Exercise: Fermi velocity, band gap and volume per atom for a set of crystals of space group P4/mmm that contain oxygen

Here 10 crystals of space group P4/mmm that contain oxygen are set out with their Fermi velocity, band gap and volume per atom. None of these figures is measured: each was computed with LDA in Quantum ESPRESSO 7.5.

```
crystal  mean Fermi velocity (×10⁵ m/s)  band gap (eV)  volume per atom (Å³)
WBrO2                              5.96           0.00                  18.2
WClO2                              6.43           0.00                  16.9
InAuO                              6.24           0.00                  16.5
InAgO                              5.88           0.00                  16.3
BaPdO2                             2.92           0.00                  15.2
WO2F                               6.63           0.00                  14.1
SrCuO2                             6.93           0.00                  12.5
SrFeO2                             3.89           0.00                  12.2
CdPdO2                             3.75           0.00                  11.8
HfTiCO                             6.40           0.00                  10.5
```

Knowing the Fermi velocity of a crystal in this table tells us little about its volume per atom. Averaged over the 3 crystals that contain tungsten, the volume per atom comes to 16.4 Å³, compared with 13.6 Å³ for the rest. The Fermi velocity hardly distinguishes WClO2 (6.43 ×10⁵ m/s) from HfTiCO (6.40 ×10⁵ m/s), yet their volumes per atom differ markedly, at 16.9 Å³ and 10.5 Å³.